This table holds calculated band gaps for 10 crystals of four elements. The method was HSEsol, run in VASP. The geometries come from an earlier relaxation with PBEsol. Unlike the other values, the mean atomic mass is simply worked out from the formula.

| crystal | mean atomic mass (u) | band gap (eV) |
|---|---|---|
| LuCuIN (P3m1) | 95 | 2.25 |
| Sr2HfRuO6 (I4/m) | 55 | 0.00 |
| ScGeSbS4 (I-4m2) | 53 | 0.31 |
| KLaTi2O6 (Amm2) | 37 | 3.27 |
| TiSn3Se4S4 (R3m) | 71 | 0.58 |
| MgCdSeS (P3m1) | 62 | 2.33 |
| Cu2ZnSnS4 (Pmn2_1) | 55 | 1.18 |
| VPb2BiO6 (Amm2) | 77 | 2.02 |
| LaLu2YO6 (Pmn2_1) | 67 | 6.27 |
| Cd2GeSnP4 (Fmm2) | 68 | 0.63 |

These crystals show no clear relation between mean atomic mass and band gap. LaLu2YO6 and Cd2GeSnP4 have almost the same mean atomic mass: 67 u and 68 u. Their band gap differs clearly, 6.27 eV against 0.63 eV. 4 crystals in the table contain oxygen. Their mean band gap is 2.89 eV. The rest average 1.21 eV. LaLu2YO6 has the largest band gap in the table, at 6.27 eV. Sr2HfRuO6 has the smallest band gap, at 0.00 eV.